## Density and volume per atom computed for crystals of space group P4/mmm that contain oxygen

Calculations with PET-OMat-S in UPET 0.3.1 give the density and volume per atom of the 10 crystals of space group P4/mmm that contain oxygen shown in the table. The mean atomic mass column is derived from the formula of each crystal, not calculated.

\begin{tabular}{lrrr}
\hline
crystal & density (g/cm³) & volume per atom (Å³) & mean atomic mass (u) \\
\hline
KGdMo2O6 & 6.12 & 13.136 & 48.42 \\
Ba2TaRuO6 & 7.87 & 13.771 & 65.27 \\
IrMoO6 & 5.82 & 13.702 & 48.02 \\
Sr2HfTiO6 & 6.23 & 13.269 & 49.76 \\
LiLaRu2O6 & 6.08 & 12.119 & 44.40 \\
Sc2SnPbO6 & 6.17 & 13.784 & 51.18 \\
YBi2O4F & 7.70 & 15.901 & 73.73 \\
LaNbSn2O6 & 5.70 & 16.480 & 56.52 \\
CdCuO2 & 7.27 & 11.871 & 51.99 \\
MgPb2TeO6 & 8.18 & 13.444 & 66.23 \\
\hline
\end{tabular}

The density ranges from 5.70 g/cm³ for LaNbSn2O6 to 8.18 g/cm³ for MgPb2TeO6. Crystals with a higher density tend to have a higher mean atomic mass as well.

Compare KGdMo2O6 and LaNbSn2O6: the density is 6.12 g/cm³ for KGdMo2O6 and 5.70 g/cm³ for LaNbSn2O6, so KGdMo2O6 has the higher density. Its mean atomic mass, however, is lower: 48.42 u against 56.52 u. The volume per atom of LaNbSn2O6 is 16.480 Å³, that of KGdMo2O6 is 13.136 Å³. This difference outweighs the heavier atoms of LaNbSn2O6, and so LaNbSn2O6 is less dense than KGdMo2O6.